Calculated density, mean nearest-neighbour distance and minimum direct gap for crystals with the fluorite structure

Each row of the table is one of 6 crystals with the fluorite structure. The columns hold density, mean nearest-neighbour distance and minimum direct gap. These were obtained from calculations with PBEsol+D3(BJ) in SIESTA.

```
crystal  density (g/cm³)  mean nearest-neighbour distance (Å)  minimum direct gap (eV)
HgF2               9.762                               2.3622                     1.15
CdF2               6.443                               2.3263                     3.47
BaF2               5.127                               2.6421                     7.04
SrF2               4.494                               2.4703                     7.19
MgF2               3.470                               2.1314                     6.97
CaF2               3.334                               2.3287                     7.69
```

The data show an inverse tendency. A larger minimum direct gap generally comes with a lower density. Compare BaF2 with MgF2. The minimum direct gap is 7.04 eV for BaF2 and 6.97 eV for MgF2, so it is larger for BaF2. The density is 5.127 g/cm³ for BaF2 and 3.470 g/cm³ for MgF2, which is higher for BaF2.